Calculated volumes per atom of crystals that contain hafnium

Listed are 14 crystals that contain hafnium together with their volumes per atom. The numbers come from calculations with PBE+D3(BJ), run in VASP. The mean atomic mass is not a calculated result. It follows directly from the chemical formula. A word of caution: whether all of these crystals can be made is not something these calculations show. Some of them have never left the paper.

| crystal | structure | mean atomic mass (u) | volume per atom (Å³) |
|---|---|---|---|
| HfWS4 | P-6m2 | 81.8 | 19.2 |
| ZrHfNb2S8 | P2/m | 59.3 | 19.7 |
| HfTa2MoSe8 | P3m1 | 105.7 | 21.6 |
| Zr4HfSn3S16 | C2/m | 58.9 | 22.3 |
| HfSnSeS3 | P3m1 | 78.7 | 22.7 |
| ZrHfSe2S2 | P-3m1 | 82.0 | 22.9 |
| Zr2Hf2Se5S3 | P3m1 | 85.9 | 23.3 |
| Hf3TeSe3S2 | P3m1 | 107.1 | 23.9 |
| Zr2HfSe6 | R-3 | 92.8 | 24.3 |
| Hf2TeSe3 | P3m1 | 120.2 | 25.3 |
| ZrHf3Te4S4 | Cm | 105.4 | 25.6 |
| ZrHfTe2Se2 | Pm | 113.8 | 26.5 |
| Hf2SnTe6 | P-3m1 | 137.9 | 29.7 |
| ZrHfBr8 | P2 | 90.9 | 32.2 |

Looking down the table, you will see that a larger volume per atom mostly comes with a higher mean atomic mass, although not in every case. A case that breaks the pattern is HfTa2MoSe8. Its mean atomic mass of 105.7 u is higher than the 85.9 u of Zr2Hf2Se5S3, and yet its volume per atom, at 21.6 Å³, is smaller than the 23.3 Å³ of Zr2Hf2Se5S3.

Among these crystals, 8 contain sulfur. Their mean volume per atom is 22.4 Å³, while the rest have a mean volume per atom of 26.6 Å³. Of all entries, ZrHfBr8 has the largest volume per atom (32.2 Å³) and HfWS4 has the smallest volume per atom (19.2 Å³).